### Results: change in volume per atom and distance to the site's neighbours of point defects in crystals that contain indium

This page collects the change in volume per atom and distance to the site's neighbours of 14 point defects in crystals that contain indium, as calculated with PBEsol in GPAW 26.7.0.

| crystal | crystal structure | defect | change in volume (%) | mean distance to neighbours (Å) |
|---|---|---|---|---|
| ZnIn2O4 | spinel | 12.5% Ge | −1.130 | 1.98 |
| In6PN5 | P3m1 | 16.7% Sn | 0.871 | 2.15 |
| Al3InC3 | P-6m2 | Pb-doped, cell of 28 atoms | 0.397 | 2.16 |
| InBPN | P3m1 | 25% Sn | 5.413 | 2.28 |
| Al3Ga2InAs6 | Pm | Si-doped, cell of 24 atoms | 0.037 | 2.44 |
| Al2In2AsP3 | Pm | Si-doped, cell of 32 atoms | −0.239 | 2.48 |
| GaInS3 | R32 | 25% Ge | 1.241 | 2.53 |
| InAgSe2 | I-42d | 25% Ge | −0.993 | 2.54 |
| AlIn2SbAs2 | P3m1 | 12.5% Cd | −0.858 | 2.63 |
| In4As3P | R3m | S-doped, cell of 32 atoms | 0.315 | 2.65 |
| AlGa4InSb6 | P3m1 | Ge-doped, cell of 36 atoms | 0.572 | 2.70 |
| In2AsP | P-4m2 | 25% Sn | 2.844 | 2.71 |
| AlGa2In3As6 | P3m1 | Te-doped, cell of 36 atoms | 2.124 | 2.79 |
| In | bcc | Na-doped, cell of 32 atoms | −0.031 | 3.29 |

InBPN with 25% Sn has the largest change in volume per atom in the table, at 5.413 %, while ZnIn2O4 with 12.5% Ge has the smallest change in volume per atom, at −1.130 %. Across these crystals, the change in volume per atom and the distance to the site's neighbours do not appear to be related in any obvious way. Of the crystals in the table, 5 contain phosphorus. Their mean change in volume per atom is 1.841 %, while that of the others is 0.151 %.